## The minimum direct gap and mean nearest-neighbour distance of crystals that contain oxygen

This table gives calculated values of the minimum direct gap and mean nearest-neighbour distance for 9 crystals that contain oxygen. The calculations were carried out with vdW-DF-C09 in SIESTA. While the other quantities were calculated, the mean atomic mass is obtained simply from the formula.

```
crystal    structure  minimum direct gap (eV)  mean nearest-neighbour distance (Å)  mean atomic mass (u)
CdPbO2          P4mm                     0.78                               2.2964                    88
CuBiO2          Immm                     0.52                               1.9340                    76
WMoO6           Amm2                     1.13                               1.8123                    47
LaScO3         P-6m2                     1.70                               2.2152                    46
MgSnO2          Imma                     1.68                               2.0772                    44
NaAgO2          C2/m                     0.86                               2.1213                    41
NaGaO2          R-3m                     3.25                               2.1211                    31
Na2SnH6O6        R-3                     3.27                               1.2494                    18
LiSiNO        Pca2_1                     5.59                               1.7315                    16
```

In this set, LiSiNO stands at the top in minimum direct gap, with 5.59 eV, and CuBiO2 at the bottom, with 0.52 eV. Crystals with a higher mean atomic mass tend to have a smaller minimum direct gap, although the relation is not strict. Not every pair follows this rule. With 46 u against 41 u, LaScO3 has a higher mean atomic mass than NaAgO2, but its minimum direct gap is larger: 1.70 eV compared with 0.86 eV.